### Crystals that contain boron and their band gap, effective hole mass and effective electron mass

The table lists the band gap, effective hole mass and effective electron mass of 15 crystals that contain boron. All values were calculated with PBE in SIESTA. The crystal structures had been relaxed with PBEsol before these calculations.

```
crystal           band gap (eV)  hole mass (mₑ)  electron mass (mₑ)
NaLiB2H8 (Amm2)             6.6            1.39               0.931
AlBO3 (R-3c)                5.9            1.30               0.911
NaLiB2Br8 (Amm2)            4.6            3.71               1.411
Al5B3N8 (Cm)                4.3            0.88               0.758
Al2GaBN4 (Pm)               3.8            0.68               0.346
Al4GaBN6 (P3m1)             3.7            0.82               0.338
AlGa2BN4 (P-42m)            3.0            0.63               0.286
LaAl2BO6 (R32)              2.9            1.61               0.453
Sc2GaBN4 (P3m1)             2.6            0.63               0.323
B3PC6N2 (P1)                1.8            0.38               0.426
Ga5BP6 (Cm)                 1.2            0.25               0.307
In2BN3 (Cmc2_1)             1.1            0.79               0.181
AlB2PN2 (I-4m2)             1.0            0.38               0.350
Y2GaBN4 (P3m1)              0.8            1.78               0.213
GaIn2BN4 (P3m1)             0.5            0.29               0.116
```

The effective electron mass ranges from 0.116 mₑ for GaIn2BN4 to 1.411 mₑ for NaLiB2Br8. The band gap tends to follow the effective electron mass. When the effective electron mass is larger, the band gap is mostly larger. AlB2PN2 and AlGa2BN4 break the pattern. The effective electron mass is 0.350 mₑ for AlB2PN2 and 0.286 mₑ for AlGa2BN4. The band gap is 1.0 eV for AlB2PN2 and 3.0 eV for AlGa2BN4, so that of AlB2PN2 is smaller. Among these crystals, 10 contain nitrogen. Their mean effective electron mass is 0.334 mₑ. For the rest it is 0.803 mₑ.